### A table of density and band gap for crystals of space group C2

For this exercise we took 15 crystals of space group C2 and calculated their density and band gap with PBE, using VASP. The results are in the table.

```
crystal        density (g/cm³)  band gap (eV)
SiGe3O8                    3.3            3.6
SrZrNb2O8                  5.4            3.1
SiGe2SnO8                  3.5            2.8
ScInGe2O7                  4.8            2.8
MgSc4HfIn2O12              4.6            2.7
SnO2                       3.0            2.2
Au2SbAsO8                  5.6            1.8
Al5In3As2P6                3.6            1.6
Al2Ga4AsP2N3               4.5            0.2
Ag2P2Te5S                  5.4            0.0
GaIn10Pb                   7.2            0.0
Cd4IN6Cl                   6.2            0.0
ZrHf7Si8                   9.5            0.0
Cu3Pt7                    17.5            0.0
AlIn4Sb2As3                5.1            0.0
```

When we sorted the crystals by density, the band gap mostly went the other way: where the density was higher, the band gap was usually smaller. The trend breaks for SrZrNb2O8 and Al5In3As2P6. Although the density of SrZrNb2O8 is higher (5.4 g/cm³, compared with 3.6 g/cm³ for Al5In3As2P6), the band gap of SrZrNb2O8 is larger (3.1 eV, compared with 1.6 eV). Likewise, Au2SbAsO8 had a higher density than AlIn4Sb2As3 (5.6 g/cm³ versus 5.1 g/cm³). Its band gap, however, was larger: we obtained 1.8 eV for Au2SbAsO8 and 0.0 eV for AlIn4Sb2As3. We split the table into two groups. The 7 crystals that contain oxygen had a mean band gap of 2.7 eV, and the rest had a mean of 0.2 eV. It is worth keeping in mind that these calculations said nothing about whether every crystal here can be made. Some are known only on paper.